The table lists the calculated band gaps of 7 crystals that contain chlorine, obtained with r2SCAN in VASP. The structures had been relaxed with r2SCAN+D3(BJ) before these calculations. The mean atomic mass follows from the formula and is not a calculated result.

<table>
<tr><th>crystal</th><th>structure</th><th>mean atomic mass (u)</th><th>band gap (eV)</th></tr>
<tr><td>LaCl</td><td>R-3m</td><td>87.18</td><td>0.00</td></tr>
<tr><td>YCl</td><td>R-3m</td><td>62.18</td><td>0.00</td></tr>
<tr><td>ScCl</td><td>R-3m</td><td>40.20</td><td>0.00</td></tr>
<tr><td>GaCuCl4</td><td>P2/m</td><td>45.84</td><td>1.02</td></tr>
<tr><td>TiCl4</td><td>C2/c</td><td>37.93</td><td>2.60</td></tr>
<tr><td>Na2CdCl2F2</td><td>P4/mmm</td><td>38.18</td><td>3.79</td></tr>
<tr><td>ScAlCl6</td><td>R3</td><td>35.58</td><td>4.23</td></tr>
</table>

A larger band gap mostly goes with a lower mean atomic mass. Against this tendency, GaCuCl4 has a larger band gap than ScCl (1.02 eV and 0.00 eV) and still a higher mean atomic mass (45.84 u and 40.20 u).